### Calculated maximum gap near the Fermi level, change in volume per atom and distance to the site's neighbours across magnesium-doped crystals

This table covers 9 magnesium-doped crystals. Its columns show the maximum gap near the Fermi level, change in volume per atom and distance to the site's neighbours. Each value is the result of a calculation with PBEsol, done in VASP 6.6.1.

| crystal | crystal structure | defect | max. gap near the Fermi level (eV) | change in volume (%) | mean distance to neighbours (Å) |
|---|---|---|---|---|---|
| AlN | P6_3/mmc | Mg-doped, cell of 32 atoms | 3.30 | 1.3 | 2.064 |
| NaH | rock salt | Mg-doped, cell of 32 atoms | 2.93 | 0.0 | 2.090 |
| ZnS | P6_3mc | Mg-doped, cell of 36 atoms | 2.15 | 0.9 | 2.415 |
| Li3Ag3BrCl5 | P3m1 | Mg-doped, cell of 36 atoms | 1.44 | 1.1 | 2.640 |
| AlInAsP | Pmm2 | Mg-doped, cell of 32 atoms | 1.03 | 1.0 | 2.547 |
| Sc5InN6 | P2/m | Mg-doped, cell of 24 atoms | 0.82 | −0.5 | 2.278 |
| ZnO | wurtzite | Mg-doped, cell of 36 atoms | 0.81 | 0.0 | 1.968 |
| BaNaSrClO6 | F-43m | Mg-doped, cell of 40 atoms | 0.40 | −0.6 | 2.123 |
| Ag2O | Cmme | Mg-doped, +1.6% biaxial strain in the (110) plane, cell of 24 atoms | 0.24 | −3.7 | 1.883 |

The maximum gap near the Fermi level and the change in volume per atom tend to rise together. Where the maximum gap near the Fermi level is larger, the change in volume per atom is usually larger too. Mg-doped NaH and Mg-doped AlInAsP go against the trend. The maximum gap near the Fermi level is 2.93 eV for Mg-doped NaH and 1.03 eV for Mg-doped AlInAsP. But the change in volume per atom is 0.0 % for Mg-doped NaH and 1.0 % for Mg-doped AlInAsP, so it is smaller for Mg-doped NaH. Split the table in two. The 3 crystals that contain oxygen average −1.4 % in change in volume per atom, the rest 0.6 %. Mg-doped AlN has the largest change in volume per atom in the table, at 1.3 %. Mg-doped Ag2O has the smallest, at −3.7 %.